## Computed density, mean nearest-neighbour distance and band gap for crystals that contain oxygen

Using SIESTA 5.4.2, I obtained the density, mean nearest-neighbour distance and band gap of 9 crystals that contain oxygen at the PBEsol level. These calculated values are listed in the table. The mean atomic mass is given for reference and comes from the chemical formula, not from any calculation.

```
crystal,density (g/cm³),mean nearest-neighbour distance (Å),band gap (eV),mean atomic mass (u)
La2SnPbO2 (P4mm),7.54,2.6353,0.000,105.95
PbSbO3 (Fm-3m),8.46,2.2288,0.000,75.39
Ba2CuClO2 (R-3m),4.60,2.2971,2.399,67.61
Ba3ZrHf2O9 (P4/mmm),7.69,2.2511,3.203,66.95
LuGaO3 (P6_3/mmc),8.08,1.9941,2.207,58.54
Na2Ta2S3O3 (R3),5.71,2.1857,0.980,55.21
LaAl2BiO6 (Imm2),7.61,2.0105,2.660,49.78
LaAlO3 (P3m1),5.50,2.0771,2.365,42.78
LiAlO2 (P4_12_12),2.58,1.8145,4.606,16.48
```

On the whole, the mean nearest-neighbour distance rises with the mean atomic mass: where the mean atomic mass is higher, the mean nearest-neighbour distance is mostly larger too. This does not hold for LuGaO3 and LaAlO3. Although LuGaO3 has the higher mean atomic mass (58.54 u against 42.78 u), its mean nearest-neighbour distance (1.9941 Å) is smaller than that of LaAlO3 (2.0771 Å). Of the crystals in the table, La2SnPbO2 has the largest mean nearest-neighbour distance, 2.6353 Å, and LiAlO2 has the smallest, 1.8145 Å.

As is common for PBEsol, the calculated band gaps are expected to be smaller than measured ones.